We calculated the distance to the site's neighbours and change in volume per atom of 8 point defects in crystals that contain titanium with PBE, using the unnamed code, and collected the results in this table.

\begin{tabular}{lrrrr}
\hline
crystal & crystal structure & defect & mean distance to neighbours (Å) & change in volume (\%) \\
\hline
Ti6TaVC4 & Cm & W-doped, cell of 24 atoms & 2.10 & -0.92 \\
Ba2SrTi3O9 & P4mm & Ga-doped, cell of 30 atoms & 2.01 & -0.32 \\
Zr3TiO8 & I-42m & Nb-doped, cell of 48 atoms & 1.98 & -0.29 \\
HfTi2N3 & P2/m & C-doped, cell of 24 atoms & 2.15 & 0.60 \\
TiZnIr2 & Heusler & 12.5\% W & 2.65 & 0.67 \\
Ti3Al2Mo3C4 & P3m1 & 12.5\% Sn & 2.94 & 0.92 \\
HfTiSi2Ge2 & F222 & Zr-doped, cell of 36 atoms & 2.86 & 1.14 \\
HfTi5N6 & C2/m & Bi-doped, cell of 36 atoms & 2.33 & 4.11 \\
\hline
\end{tabular}

Among these, Ti3Al2Mo3C4 with 12.5% Sn has the largest distance to the site's neighbours (2.94 Å) and Nb-doped Zr3TiO8 has the smallest distance to the site's neighbours (1.98 Å). In most cases, the crystals with a larger distance to the site's neighbours also show a larger change in volume per atom. W-doped Ti6TaVC4 and Nb-doped Zr3TiO8 go against the trend. With 2.10 Å against 1.98 Å, W-doped Ti6TaVC4 has the larger distance to the site's neighbours, yet its change in volume per atom of −0.92 % is smaller than the −0.29 % of Nb-doped Zr3TiO8. Ti3Al2Mo3C4 with 12.5% Sn breaks the pattern too when set against Bi-doped HfTi5N6. Its distance to the site's neighbours is larger (2.94 Å compared with 2.33 Å), but the change in volume per atom of Ti3Al2Mo3C4 with 12.5% Sn (0.92 %) is smaller than that of Bi-doped HfTi5N6 (4.11 %).